### Crystals that contain caesium compared by mean nearest-neighbour distance, formation energy and density

Calculated values of mean nearest-neighbour distance, formation energy and density are tabulated for 17 crystals that contain caesium. The method is PET-OMat-S and the program UPET 0.3.1.

| crystal | mean nearest-neighbour distance (Å) | formation energy (eV/atom) | density (g/cm³) |
|---|---|---|---|
| CsKCr4As4 (C2/m) | 2.63 | −0.179 | 5.316 |
| CsMn2P2 (I4/mmm) | 2.55 | −0.503 | 4.664 |
| Cs4Sn3PbI12 (Pm) | 3.33 | −1.114 | 4.566 |
| CsRbCdSnI6 (P2/m) | 3.23 | −1.057 | 4.419 |
| Cs2CdPbBr5Cl (P4/mmm) | 3.07 | −1.440 | 4.398 |
| CsGeI2Br (C2) | 3.13 | −1.004 | 4.381 |
| CsAgCl2 (P-3m1) | 3.02 | −1.256 | 4.203 |
| Cs2InBiBr6 (Fm-3m) | 3.18 | −1.336 | 4.108 |
| Cs2CdPbCl6 (P4/mmm) | 2.93 | −1.672 | 3.913 |
| Cs2Se5 (P2_12_12_1) | 2.75 | −0.630 | 3.842 |
| Cs8BaPbBr12 (R-3) | 3.35 | −1.878 | 3.807 |
| Cs2Sn4Br5Cl5 (Cm) | 2.83 | −1.342 | 3.759 |
| CsRbSn4Br5Cl5 (P1) | 2.83 | −1.330 | 3.741 |
| Cs2Ba3Sr3 (R3m) | 4.41 | 0.148 | 2.906 |
| CsSb (P6_3/mmc) | 3.90 | 0.356 | 2.710 |
| CsRbB2C14 (Imm2) | 1.63 | −0.170 | 2.582 |
| CsKNaAlH6 (F-43m) | 2.10 | −0.250 | 2.542 |

The extremes of density are CsKCr4As4 with 5.316 g/cm³ and CsKNaAlH6 with 2.542 g/cm³. No clear link between the formation energy and the density can be seen here. The mean density is 4.455 g/cm³ over the 3 crystals that contain iodine and 3.749 g/cm³ over the remainder.